Surface energy and mean nearest-neighbour distance of films that contain sulfur, a worked exercise

Consider the following 14 films that contain sulfur. Their surface energy and mean nearest-neighbour distance were calculated using UPET 0.3.1 at the PET-OMAD-S level, and the results are given in the table.

| crystal | crystal structure | film | surface energy (J/m²) | mean nearest-neighbour distance (Å) |
|---|---|---|---|---|
| AlGa2InS6(010) | Cm | 3.7 Å | 0.4 | 2.240 |
| Ga2S3(010) | Cc | 6.3 Å | 0.5 | 2.263 |
| Cu2SnS3(010) | Cc | 5.8 Å | 0.4 | 2.266 |
| AgGaS2(110) | I-42d | 7.9 Å | 0.4 | 2.292 |
| Zn2SeS(010) | Cm | 5.8 Å | 0.5 | 2.304 |
| Mg3ZnS4(11-20) | R-3m | 7.3 Å | 0.8 | 2.389 |
| MgSnS2(110) | P4/mmm | 5.6 Å | 0.2 | 2.533 |
| MgCd4Se4S(100) | Imm2 | 8.5 Å | 0.4 | 2.536 |
| Ba2SO(11-20) | P3m1 | 4.6 Å | 0.2 | 2.548 |
| SnS(010) | Pnma | 4.0 Å | 0.3 | 2.565 |
| NaBiS2(11-20) | R-3m | 4.1 Å | 0.3 | 2.571 |
| BiSbTe2S(010) | Cm | 4.2 Å | 0.2 | 2.644 |
| Pb2SeS(110) | P4/mmm | 6.0 Å | 0.2 | 2.728 |
| Pb2TeS(010) | C2/m | 4.4 Å | 0.2 | 2.784 |

As a general tendency, where the surface energy is higher, the mean nearest-neighbour distance is smaller. Compare Mg3ZnS4(11-20) with AlGa2InS6(010): Mg3ZnS4(11-20) has the higher surface energy, 0.8 J/m² as against 0.4 J/m², and yet its mean nearest-neighbour distance (2.389 Å) is larger than that of AlGa2InS6(010) (2.240 Å).